**Calculated minimum direct gap and effective electron mass of crystals of space group R3m**

Below, the minimum direct gap and effective electron mass are listed for 9 crystals of space group R3m. These values were obtained from calculations with optB88-vdW in SIESTA 5.4.2. The crystal structures had been relaxed with PBE before these calculations were made. The mean atomic mass is listed for reference. It follows from the formula and is not a result of the calculations.

```
crystal	mean atomic mass (u)	minimum direct gap (eV)	electron mass (mₑ)
LiScS2	29	2.575	1.82
BaSrTi2O6	42	2.364	1.16
ScAlGa2N4	33	1.951	0.35
LiAlS2	25	1.621	0.26
YScGa2N4	41	1.125	0.31
ZnSiN2	30	0.768	0.22
LiGaS2	35	0.633	0.19
Ga4InN5	46	0.628	0.10
LiInS2	46	0.614	0.18
```

The effective electron mass and the minimum direct gap broadly rise together: the crystals with a larger effective electron mass mostly have a larger minimum direct gap. An exception is seen with YScGa2N4 and LiAlS2: YScGa2N4 has the larger effective electron mass (0.31 mₑ against 0.26 mₑ), yet its minimum direct gap (1.125 eV) is smaller than that of LiAlS2 (1.621 eV). The effective electron mass is largest for LiScS2 (1.82 mₑ) and smallest for Ga4InN5 (0.10 mₑ).